## Table of electron affinity, minimum direct gap and ionisation energy for films with (110) faces

GPAW calculations at the PBE0@PBE level provide the electron affinity, minimum direct gap and ionisation energy listed here for 11 films with (110) faces. PBEsol was used beforehand to relax the crystal structures.

| crystal | crystal structure | film | electron affinity (eV) | minimum direct gap (eV) | ionisation energy (eV) |
|---|---|---|---|---|---|
| PtSnS4(110) | Imma | 7.6 Å | 4.810 | 2.0 | 6.8 |
| AlP(110) | zinc blende | 5.8 Å | 4.705 | 1.9 | 6.4 |
| GaP(110) | zinc blende | 9.6 Å | 3.872 | 3.0 | 6.1 |
| GaN(110) | zinc blende | 9.6 Å | 3.531 | 3.5 | 7.0 |
| CdS(110) | zinc blende | 6.2 Å | 3.468 | 3.4 | 6.9 |
| BN(110) | zinc blende | 10.2 Å | 3.273 | 5.3 | 7.9 |
| Mg2CdO3(110) | I4/mmm | 6.7 Å | 2.550 | 4.5 | 6.1 |
| MgO(110) | rock salt | 4.5 Å | 2.529 | 3.6 | 6.1 |
| Si2N2O(110) | Cmc2_1 | 18.8 Å | 2.063 | 6.2 | 8.1 |
| Na2BrCl(110) | P4/mmm | 8.7 Å | 1.265 | 6.6 | 7.9 |
| RbBr(110) | rock salt | 9.7 Å | 1.108 | 5.7 | 6.8 |

The largest electron affinity in the table belongs to PtSnS4(110) (4.810 eV), the smallest to RbBr(110) (1.108 eV). As a rule, a larger electron affinity goes with a smaller minimum direct gap in this table, though not in every case. One exception is BN(110): its electron affinity is larger than that of MgO(110) (3.273 eV against 2.529 eV), yet its minimum direct gap is larger (5.3 eV against 3.6 eV).